**Single layers and their calculated band gap, ionisation energy and electron affinity**

For 15 single layers, the band gap, ionisation energy and electron affinity given below were obtained from HSE03 calculations performed in VASP. The crystal structures had been relaxed beforehand with PBE.

| crystal | band gap (eV) | ionisation energy (eV) | electron affinity (eV) |
|---|---|---|---|
| HfO2 | 6.24 | 8.9 | 2.618 |
| CdSnCl4 | 3.72 | 7.3 | 3.578 |
| TiSn3SeS7 | 1.08 | 7.0 | 5.874 |
| ZrTiSnS6 | 1.14 | 6.9 | 5.785 |
| TiSn2S6 | 1.21 | 6.9 | 5.707 |
| In8Se5S3 | 2.14 | 6.4 | 4.297 |
| Ga4In4Se5S3 | 2.21 | 6.4 | 4.191 |
| Mo2SeS3 | 1.92 | 6.0 | 4.121 |
| InSe | 2.20 | 5.8 | 3.609 |
| GaP | 1.98 | 5.7 | 3.706 |
| GaTe | 1.92 | 5.6 | 3.699 |
| BiSbTe3 | 1.04 | 5.5 | 4.460 |
| Hf2TeSeS2 | 0.43 | 5.2 | 4.755 |
| PbO | 3.16 | 5.0 | 1.867 |
| CdO | 0.89 | 4.8 | 3.870 |

The smallest electron affinity in the table is that of PbO (1.867 eV), and the largest electron affinity is that of TiSn3SeS7 (5.874 eV). Crystals with a larger electron affinity tend to have a smaller band gap. Comparing TiSn2S6 with CdO gives a counterexample. The electron affinity of TiSn2S6 (5.707 eV) exceeds that of CdO (3.870 eV), while the band gap of TiSn2S6 (1.21 eV) is larger than that of CdO (0.89 eV). Another exception is found in Ga4In4Se5S3 relative to GaTe: the electron affinity is larger for Ga4In4Se5S3 (4.191 eV versus 3.699 eV), whereas the band gap is larger for Ga4In4Se5S3 (2.21 eV versus 1.92 eV). Separating the 3 crystals that contain titanium from the others gives mean electron affinity values of 5.789 eV and 3.731 eV, respectively.